**A table of tungsten vacancies in crystals that contain sulfur with their outward shift of the neighbours and defect formation energy**

The table lists 7 tungsten vacancies in crystals that contain sulfur with their outward shift of the neighbours and defect formation energy, calculated with MACE-MPA-0+D3(BJ) in MACE.

| crystal | crystal structure | defect | mean outward shift of neighbours (Å) | defect formation energy (eV) |
|---|---|---|---|---|
| W2SeS3 | P-6m2 | W vacancy (site 3 of 3), cell of 35 atoms | -0.072 | 4.335 |
| W2Se3S | P3m1 | W vacancy (next to 3 S and 3 Se), cell of 23 atoms | -0.087 | 3.597 |
| W4SeS7 | P3m1 | W vacancy (site 1 of 4), cell of 47 atoms | -0.085 | 4.605 |
| W4Se3S5 | Cm | W vacancy (site 1 of 4), cell of 23 atoms | -0.092 | 4.043 |
| W3MoS8 | Pmm2 | W vacancy (site 2 of 3), cell of 23 atoms | -0.081 | 4.784 |
| WSeS | – | W vacancy, sheet, cell of 35 atoms | -0.107 | 3.368 |
| WTeS | P-6m2 | W vacancy (next to 6 Te), −1.2% biaxial strain in the (0001) plane, cell of 23 atoms | -0.096 | 0.820 |

Crystals with a larger outward shift of the neighbours mostly have a higher defect formation energy as well. For the W vacancy in W2SeS3 and the W vacancy in W4SeS7, the outward shift of the neighbours is -0.072 Å and -0.085 Å, and the defect formation energy is 4.335 eV and 4.605 eV. Here the crystal with the larger outward shift of the neighbours has the lower defect formation energy, against the tendency. The highest defect formation energy belongs to the W vacancy in W3MoS8, at 4.784 eV. The lowest belongs to the W vacancy in WTeS, at 0.820 eV.